Calculated distance to the site's neighbours and change in volume per atom of antimony-doped crystals

This table gives calculated values of distance to the site's neighbours and change in volume per atom for 13 antimony-doped crystals. The calculations were done with r2SCAN in the unnamed plane-wave code.

| crystal | crystal structure | defect | mean distance to neighbours (Å) | change in volume (%) |
|---|---|---|---|---|
| AgPtBi2 | P-3m1 | Sb-doped, cell of 36 atoms | 2.85 | -0.46 |
| MgPb5Se4S2 | C2/m | Sb-doped, cell of 48 atoms | 2.93 | -0.45 |
| CdPb4Te5 | I4/m | Sb-doped, cell of 40 atoms | 3.10 | -0.42 |
| SiSn | Cm | Sb-doped, cell of 32 atoms | 2.70 | 0.13 |
| HfTiPb2O6 | I4mm | Sb-doped, cell of 40 atoms | 2.60 | 0.58 |
| AlSiP3 | Pnma | Sb-doped, cell of 40 atoms | 2.52 | 1.63 |
| CdAg2GeTe4 | I-42m | Sb-doped, cell of 32 atoms | 2.87 | 1.89 |
| BaNb4O6 | P4/mmm | Sb-doped, cell of 33 atoms | 2.21 | 2.38 |
| RuSi | CsCl type | Sb-doped, cell of 32 atoms | 2.61 | 2.55 |
| Si3Ge11 | Cm | Sb-doped, cell of 28 atoms | 2.64 | 2.80 |
| TiMo3N4 | P-6m2 | Sb-doped, cell of 32 atoms | 2.40 | 2.83 |
| Mg2SiO4 | P-3m1 | Sb-doped, cell of 42 atoms | 1.99 | 3.07 |
| In2Ge2O7 | Fd-3m | Sb-doped, cell of 44 atoms | 1.97 | 3.10 |

Broadly speaking, where the distance to the site's neighbours is larger, the change in volume per atom is smaller. Compare Sb-doped Si3Ge11 with Sb-doped AlSiP3. Although Sb-doped Si3Ge11 has the larger distance to the site's neighbours of the two (2.64 Å and 2.52 Å), its change in volume per atom of 2.80 % is larger than the 1.63 % of Sb-doped AlSiP3. The same thing happens with Sb-doped CdPb4Te5 and Sb-doped AgPtBi2. Although Sb-doped CdPb4Te5 has a larger distance to the site's neighbours than Sb-doped AgPtBi2 (3.10 Å versus 2.85 Å), its change in volume per atom is larger (-0.42 % versus -0.46 %). The largest change in volume per atom in this table is that of Sb-doped In2Ge2O7, 3.10 %, while the smallest is that of Sb-doped AgPtBi2, -0.46 %.